## Results for lead-doped crystals: distance to the site's neighbours and substitution energy

The table lists the distance to the site's neighbours and substitution energy of 18 lead-doped crystals, calculated with PBEsol in the unnamed code.

```
crystal,crystal structure,defect,mean distance to neighbours (Å),substitution energy (eV)
Cu2ZnSnS4,I-42m,"Pb-doped, cell of 32 atoms",2.742,1.74
AlPt3,Cu3Au type,"Pb-doped, cell of 32 atoms",2.839,2.63
BaIn2O4,P2_1/m,"Pb-doped, cell of 28 atoms",2.339,2.10
InTe,rock salt,"Pb-doped, cell of 32 atoms",3.145,0.04
TaNbC2,Pmma,"Pb-doped, cell of 32 atoms",2.341,7.88
TaAs,I4_1md,"Pb-doped, cell of 36 atoms",2.737,3.37
Ti3AlC,Pm-3m,"Pb-doped, cell of 40 atoms",2.991,0.55
NaSn2,C2/m,"Pb-doped, cell of 24 atoms",3.004,0.29
CaF2,fluorite,"Pb-doped, cell of 48 atoms",2.486,5.08
Ba3MoO6,C2/m,"Pb-doped, cell of 40 atoms",2.497,3.42
Zn2GaNO2,Cmc2_1,"Pb-doped, cell of 36 atoms",2.196,3.63
VO2,P4_2/mnm,"Pb-doped, cell of 24 atoms",2.191,5.38
Ti3In,P6_3/mmc,"Pb-doped, cell of 24 atoms",2.939,0.18
NbWMo,P3m1,"Pb-doped, cell of 27 atoms",2.831,2.74
GaCo,CsCl type,"Pb-doped, cell of 32 atoms",2.559,2.98
Ta2Si,I4/mcm,"Pb-doped, cell of 24 atoms",3.063,3.60
Sc3Ga2InN6,Cm,"Pb-doped, cell of 48 atoms",2.374,2.72
SrSc2O4,Cmcm,"Pb-doped, cell of 42 atoms",2.323,7.54
```

Distance to the site's neighbours and substitution energy tended to move in opposite directions: where the distance to the site's neighbours was larger, the substitution energy was mostly lower. Against this tendency, the substitution energy of Pb-doped Ta2Si (3.60 eV) was higher than that of Pb-doped BaIn2O4 (2.10 eV), even though its distance to the site's neighbours was larger (3.063 Å against 2.339 Å). The 4 crystals that contain indium had a mean substitution energy of 1.26 eV, the others one of 3.63 eV. The distance to the site's neighbours of Pb-doped BaIn2O4 (2.339 Å) was close to that of Pb-doped SrSc2O4 (2.323 Å). Their substitution energy, however, was clearly different, at 2.10 eV and 7.54 eV. Only neutral defects were considered, with energies for atoms exchanged with the pure elements.